**Table of point defects in crystals that contain oxygen: maximum gap near the Fermi level and maximum atomic spin moment**

Below, the maximum gap near the Fermi level and maximum atomic spin moment of 8 point defects in crystals that contain oxygen are shown. These values were obtained from r2SCAN+D3(BJ)-ATM calculations in the unnamed plane-wave code. The crystal structures were relaxed beforehand with PBEsol. This is a different method.

| crystal | crystal structure | defect | max. gap near the Fermi level (eV) | max. spin moment of an atom (μB) |
|---|---|---|---|---|
| Gd2O3 | P-3m1 | La-doped, cell of 30 atoms | 4.14 | 6.84 |
| ZrHfSi2O8 | Cm | V-doped, cell of 36 atoms | 1.53 | 0.71 |
| HfGeO4 | P6_3mc | As-doped, cell of 36 atoms | 2.01 | 0.34 |
| Mg3Zn2O5 | R-3m | Zn vacancy, cell of 39 atoms | 3.31 | 0.28 |
| ScInSi2O7 | C2 | Sb-doped, cell of 33 atoms | 2.22 | 0.23 |
| Li4Cd2SiGeO8 | Pm | Li vacancy (site 1 of 2), cell of 31 atoms | 3.19 | 0.19 |
| TiSi2O6 | C2 | Ag-doped, cell of 36 atoms | 2.75 | 0.18 |
| Ti2SnO6 | C2 | H interstitial, cell of 37 atoms | 2.45 | 0.13 |

No clear tendency links the maximum atomic spin moment to the maximum gap near the Fermi level in these data.